Calculated density of states near the Fermi level and change in volume per atom of point defects in crystals that contain tantalum

Calculated values of the density of states near the Fermi level and change in volume per atom are given below for 20 point defects in crystals that contain tantalum. They were obtained with r2SCAN, using VASP 6.6.1.

| crystal | crystal structure | defect | DOS within 0.4 eV of the Fermi level (states/eV per atom) | change in volume (%) |
|---|---|---|---|---|
| Ta4NbN5 | Amm2 | 20% O | 0.24 | 0.905 |
| Ta3Nb5N8 | P3m1 | 12.5% C | 0.21 | 0.702 |
| TaB2 | P6/mmm | 12.5% Nb | 0.30 | 0.117 |
| Ta2W2Si5Ge3 | Pm | 20% Al | 0.27 | 1.489 |
| Ta3AlC2 | P6_3/mmc | 5.56% W | 0.20 | -0.321 |
| TaNbC2 | R-3m | V-doped, cell of 28 atoms | 0.32 | -1.086 |
| TaNbCN | P3m1 | P-doped, cell of 36 atoms | 0.49 | 2.353 |
| TaW | Cmmm | 25% Mo | 0.70 | -0.205 |
| TaSi2 | P6_222 | Al-doped, cell of 27 atoms | 0.28 | 0.684 |
| TaAl3 | I4/mmm | 20% Zr | 0.21 | 2.079 |
| Ta3Nb2C5 | C2/m | 11.1% Hf | 0.32 | 0.630 |
| TaP | WC type | 25% Te, −1.2% biaxial strain in the (0001) plane | 0.32 | 4.922 |
| TaNb2N3 | P2_1/m | 16.7% F | 0.35 | 7.555 |
| TaC | rock salt | Na-doped, cell of 54 atoms | 0.26 | 0.234 |
| TiTaAlC | P-3m1 | Mo-doped, cell of 32 atoms | 0.34 | -0.667 |
| TaWO4 | Cmmm | N-doped, cell of 24 atoms | 0.42 | 0.351 |
| HfTa2C3 | P2/m | 8.33% Si | 0.28 | 4.130 |
| Ta2Si | I4/mcm | 12.5% Sn | 0.56 | 2.627 |
| TaMoC2 | P-6m2 | 11.1% Nb | 0.51 | 0.024 |
| Hf3Ti4TaSi8 | Pm | 6.25% Al | 0.37 | 0.750 |

The largest change in volume per atom in the table is found for TaNb2N3 with 16.7% F (7.555 %), and the smallest change in volume per atom for V-doped TaNbC2 (-1.086 %). The change in volume per atom and the density of states near the Fermi level do not appear to be related in any clear way for the crystals listed here. The mean change in volume per atom is 2.879 % among the 4 crystals that contain nitrogen and 0.985 % among the remaining ones.